# Volume per atom, maximum zone-centre phonon frequency without LO shift, density and minimum optical phonon frequency for a set of crystals of space group P6_3/mmc

The table lists the volume per atom, maximum zone-centre phonon frequency without LO shift, density and minimum optical phonon frequency of 10 crystals of space group P6_3/mmc. All values were calculated with MACE-MPA-0+D3(BJ) in MACE.

| crystal | volume per atom (Å³) | max. phonon at Γ, no LO shift (cm⁻¹) | density (g/cm³) | min. optical phonon at Γ (cm⁻¹) |
|---|---|---|---|---|
| InTe | 35.297 | 197 | 5.70 | 16.55 |
| WSe2 | 20.599 | 298 | 9.18 | 22.48 |
| MoS2 | 17.756 | 490 | 4.99 | 23.21 |
| Ge | 22.982 | 285 | 5.25 | 73.49 |
| KLiO2 | 13.227 | 797 | 2.45 | -29.07 |
| WS2 | 17.932 | 440 | 7.65 | 21.86 |
| MoSe2 | 20.369 | 337 | 6.90 | 22.30 |
| GaS | 22.086 | 356 | 3.83 | 24.69 |
| KLiSe2 | 25.220 | 226 | 3.36 | -26.61 |
| InSe | 30.354 | 222 | 5.30 | 16.33 |

The largest volume per atom in the table belongs to InTe (35.297 Å³). The smallest volume per atom belongs to KLiO2 (13.227 Å³). The volume per atom largely runs against the maximum zone-centre phonon frequency without LO shift. Crystals with a higher maximum zone-centre phonon frequency without LO shift mostly show a smaller volume per atom. Compare GaS with WSe2. The maximum zone-centre phonon frequency without LO shift of GaS is higher, at 356 cm⁻¹ against 298 cm⁻¹. But its volume per atom is larger, at 22.086 Å³ against 20.599 Å³. The table lists phonon frequencies. A negative value stands for an imaginary frequency. Such a mode shows that the structure is unstable in this form.